Calculated maximum atomic spin moment and maximum gap near the Fermi level for point defects in crystals that contain sulfur

Listed here are 7 point defects in crystals that contain sulfur together with their maximum atomic spin moment and maximum gap near the Fermi level, each obtained from an r2SCAN calculation in VASP 6.6.1. The geometries are taken from an earlier relaxation carried out with PBE.

| crystal | crystal structure | defect | max. spin moment of an atom (μB) | max. gap near the Fermi level (eV) |
|---|---|---|---|---|
| Sc2CdS4 | I-4 | Pb-doped, cell of 35 atoms | 0.1 | 1.4 |
| Zn5SeS4 | I-4 | Ga-doped, cell of 30 atoms | 0.3 | 1.8 |
| TaCu3S4 | P-43m | S-on-Cu antisite, cell of 32 atoms | 0.2 | 1.5 |
| Cu2ZnSnS4 | I-4 | Nb-doped, cell of 32 atoms | 0.8 | 0.5 |
| W2MoSe3S3 | – | 16.7% I, sheet | 0.7 | 1.1 |
| BaFe2S4 | I4/m | Fe vacancy, cell of 27 atoms | 3.2 | 0.4 |
| Ga2NiS4 | – | In-doped, sheet, cell of 28 atoms | 1.4 | 1.1 |

At 1.8 eV, the maximum gap near the Fermi level of Ga-doped Zn5SeS4 is the largest listed, whereas that of the Fe vacancy in BaFe2S4, at 0.4 eV, is the smallest. As a rule, though with exceptions, a crystal whose maximum gap near the Fermi level is larger has a smaller maximum atomic spin moment. Not every pair follows it, however. For Ga-doped Zn5SeS4 the maximum gap near the Fermi level is 1.8 eV and for Pb-doped Sc2CdS4 it is 1.4 eV, so Ga-doped Zn5SeS4 has the larger maximum gap near the Fermi level, but its maximum atomic spin moment of 0.3 μB is larger than the 0.1 μB found for Pb-doped Sc2CdS4.